### Listing of minimum optical phonon frequency and density for crystals that contain sulfur

Runs with r2SCAN in the unnamed code give the minimum optical phonon frequency and density of 12 crystals that contain sulfur shown below.

```
crystal         structure  min. optical phonon at Γ (cm⁻¹)  density (g/cm³)
AlPSe2S2               C2                               66             3.12
Hg3S2Cl2            I2_13                               26             6.60
MgZn5Se2S4           P3m1                               34             4.18
ThRbCuS3             Cmcm                               45             5.00
SnPb3Se2S2           Pmmm                              −98             7.24
Hg3Se2S              P3m1                               16             7.72
CdCu2SnSe3S            Cm                               50             5.50
ZnCu2SnSe3S            Cm                               61             5.42
Li2S         antifluorite                              332             1.66
MgS              P4_2/mnm                               46             1.98
Hg2SeS               P3m1                               18             7.66
Ti2Ni3S2             R-3m                              −98             5.94
```

Crystals with a higher density tend to have a lower minimum optical phonon frequency. Exceptions exist, among them CdCu2SnSe3S and MgZn5Se2S4. The density of CdCu2SnSe3S is higher (5.50 g/cm³ versus 4.18 g/cm³), while its minimum optical phonon frequency is higher (50 cm⁻¹ versus 34 cm⁻¹). Negative entries in the table mark imaginary frequencies. They show that this form of the structure is not stable.